**Table of Fermi velocity and density of states near the Fermi level for crystals that contain titanium**

For 8 crystals that contain titanium, the Fermi velocity and density of states near the Fermi level were calculated with AM05, using SIESTA, and are listed below. The structures used here come from a prior relaxation with r2SCAN. Unlike the other columns, the mean atomic mass comes directly from the formula.

```
crystal  structure  mean Fermi velocity (×10⁵ m/s)  mean atomic mass (u)  DOS within 0.2 eV of the Fermi level (states/eV per atom)
TiCrSiC        R3m                           2.342                 34.99                                                      0.946
TiPd        P4/nmm                           2.586                 77.14                                                      1.049
TiHg        P4/nmm                           2.765                124.23                                                      1.126
TiMoSiC        R3m                           3.424                 45.98                                                      0.771
TiWSiC         R3m                           3.760                 67.95                                                      0.730
Ti2Pd       I4/mmm                           4.074                 67.38                                                      0.649
TiAu        P4/nmm                           4.180                122.42                                                      0.534
TiTaSiC        R3m                           4.393                 67.23                                                      0.588
```

Ordering the crystals by Fermi velocity shows that the density of states near the Fermi level is generally lower where the Fermi velocity is higher. The tendency does not hold for TiHg compared with TiCrSiC. Although the Fermi velocity of TiHg is higher, at 2.765 ×10⁵ m/s against 2.342 ×10⁵ m/s, its density of states near the Fermi level of 1.126 states/eV per atom is higher than the 0.946 states/eV per atom of TiCrSiC. Along TiCrSiC 2.342 ×10⁵ m/s, TiMoSiC 3.424 ×10⁵ m/s, TiWSiC 3.760 ×10⁵ m/s, only one element changes, each time to the next heavier member of its group, and the Fermi velocity grows with every step.